**Data for crystals that contain platinum: calculated elastic constant C11, Debye temperature, density of states near the Fermi level and elastic constant C33**

We calculated the elastic constant C11, Debye temperature, density of states near the Fermi level and elastic constant C33 of 6 crystals that contain platinum with PBEsol. The calculations were run in VASP, and the results are collected in the table below.

| crystal | structure | C11 (GPa) | elastic Debye temperature (K) | DOS within 0.2 eV of the Fermi level (states/eV per atom) | C33 (GPa) |
|---|---|---|---|---|---|
| CoPt | WC type | 425.18 | 367.3 | 0.99 | 424.8 |
| NbCo2Pt | P4/mmm | 429.79 | 474.4 | 0.54 | 383.9 |
| Pt2SiGe | P4mm | 218.72 | 306.8 | 0.16 | 383.5 |
| Pt3N | P6_322 | 288.11 | 174.7 | 0.44 | 302.0 |
| SrGa3Pt | I4mm | 118.69 | 243.7 | 0.41 | 131.5 |
| LaPtSb | P-6m2 | 180.76 | 204.8 | 0.45 | 103.4 |

Among these crystals the density of states near the Fermi level is highest for CoPt and lowest for Pt2SiGe, with values of 0.99 states/eV per atom and 0.16 states/eV per atom. As a rule, crystals with a higher density of states near the Fermi level also have a higher elastic constant C11, though the tendency is not strict. CoPt and NbCo2Pt show an exception. The density of states near the Fermi level is higher for CoPt (0.99 states/eV per atom, against 0.54 states/eV per atom for NbCo2Pt), yet the elastic constant C11 of CoPt is lower: 425.18 GPa against 429.79 GPa.